Crystals of two elements: minimum optical phonon frequency, volume per atom and maximum zone-centre phonon frequency without LO shift

The table lists the minimum optical phonon frequency, volume per atom and maximum zone-centre phonon frequency without LO shift of 9 crystals of two elements, which we calculate with PBEsol in VASP.

```
crystal  structure  min. optical phonon at Γ (cm⁻¹)  volume per atom (Å³)  max. phonon at Γ, no LO shift (cm⁻¹)
LaSc        P4/mmm                              158                28.664                                 164.1
TaAg        P4/nmm                              115                17.260                                 167.0
Zr3Ag       I4/mmm                               79                20.501                                 192.7
LaCu5       P6/mmm                               30                15.191                                 248.0
TiMo3         P2/m                              186                15.264                                 278.4
As2O3        P-3m1                             -221                11.440                                 481.7
OsP2          Pnnm                              156                14.597                                 539.0
CuO       P4_2/mnm                               41                11.663                                 539.8
ZnO       P4_2/mmc                               26                11.912                                 615.5
```

The table places LaSc at the top in volume per atom, with 28.664 Å³, and As2O3 at the bottom, with 11.440 Å³. Crystals with a larger volume per atom mostly have a lower maximum zone-centre phonon frequency without LO shift. One exception involves ZnO and As2O3. The volume per atom of ZnO is larger (11.912 Å³ against 11.440 Å³), but its maximum zone-centre phonon frequency without LO shift is higher (615.5 cm⁻¹ against 481.7 cm⁻¹). Splitting the table, we find a mean volume per atom of 11.672 Å³ for the 3 crystals that contain oxygen and of 18.579 Å³ for all others.

We report imaginary phonon frequencies as negative values in the table. Any such value means that the structure is not stable in this form.